Below are 8 films that contain phosphorus with their band gap and ionisation energy, all computed with LDA using PySCF. Relaxation of the structures had been done earlier, with PBE.

```
crystal         crystal structure                    film  band gap (eV)  ionisation energy (eV)
InBP2(11-20)                 P3m1                   7.3 Å          0.564                     5.1
Ga5As3P2(110)                   –  10 Å, P at the surface          0.806                     5.3
AlIn2As2P(010)                 Cm                   6.3 Å          0.566                     5.3
InP(110)              zinc blende                  10.5 Å          0.900                     5.4
BP(110)               zinc blende                  11.3 Å          0.199                     5.7
Al2InP3(11-20)               P3m1                   4.0 Å          2.120                     6.1
AlP(110)              zinc blende                   9.7 Å          1.001                     6.1
Al5AsP4(11-20)                R3m                   3.9 Å          2.189                     6.3
```

The ionisation energy is highest for Al5AsP4(11-20) (6.3 eV) and lowest for InBP2(11-20) (5.1 eV). A larger band gap generally goes with a higher ionisation energy here, though not in every case. The tendency fails for Ga5As3P2(110) compared with BP(110). Its band gap is larger (0.806 eV against 0.199 eV), but its ionisation energy is lower (5.3 eV against 5.7 eV). Averaged over the 4 crystals that contain aluminium, the ionisation energy is 5.9 eV, against 5.4 eV for the rest.